Computed shear modulus, volume per atom, elastic constant C13 and formation energy for crystals of three elements

This table collects PET-OMat-S results for the shear modulus, volume per atom, elastic constant C13 and formation energy of 18 crystals of three elements. I performed the calculations with UPET 0.3.1.

| crystal | structure | shear modulus (GPa) | volume per atom (Å³) | C13 (GPa) | formation energy (eV/atom) |
|---|---|---|---|---|---|
| Sc4AlN5 | R-3m | 139 | 10.92 | 85 | -1.7858 |
| Al3Ga4N7 | R3m | 114 | 11.28 | 71 | -0.9090 |
| HfNiGe | P6_3mc | 84 | 15.73 | 84 | -0.7223 |
| ZrTa5C6 | P-3m1 | 183 | 11.49 | 191 | -0.7045 |
| MgCd7Se8 | P3m1 | 16 | 29.53 | 31 | -0.7022 |
| ZrPdSi2 | P4/mmm | 27 | 15.85 | 100 | -0.5670 |
| CoRu2Si6 | P-3m1 | 39 | 14.46 | 152 | -0.3315 |
| CdCu3S4 | P3m1 | 14 | 19.47 | 55 | -0.2408 |
| In2AsP | I-42d | 29 | 27.99 | 40 | -0.2293 |
| ZrHfZn6 | I4mm | 44 | 16.64 | 80 | -0.1843 |
| Ti3AlCu2 | P4/mmm | 43 | 14.98 | 104 | -0.1809 |
| Pd2RuBi3 | R-3c | 32 | 22.42 | 64 | -0.0575 |
| BaNiCu2 | R3m | 22 | 21.04 | 22 | -0.0223 |
| Co4Ni3W | P-4m2 | 101 | 11.36 | 167 | 0.0105 |
| AlCu7Ag8 | P3m1 | 32 | 15.18 | 72 | 0.0698 |
| Si3Ge5Sn2 | R3m | 37 | 24.98 | 29 | 0.0842 |
| Cu6AsP3 | R-3m | 23 | 15.99 | 72 | 0.1111 |
| RuBC | P6_3mc | 78 | 8.51 | 150 | 0.2592 |

Across the table, the volume per atom and the shear modulus broadly move in opposite directions. An exception: Si3Ge5Sn2 has a larger volume per atom than Cu6AsP3 (24.98 Å³ against 15.99 Å³), yet its shear modulus of 37 GPa is higher than the 23 GPa of Cu6AsP3. The 5 crystals that contain copper have a mean shear modulus of 27 GPa, against 71 GPa for the rest. I find the highest shear modulus for ZrTa5C6 and the lowest for CdCu3S4, at 183 GPa and 14 GPa respectively. A nearly identical volume per atom (11.28 Å³ for Al3Ga4N7, 11.49 Å³ for ZrTa5C6) does not imply a similar shear modulus: the values are 114 GPa and 183 GPa.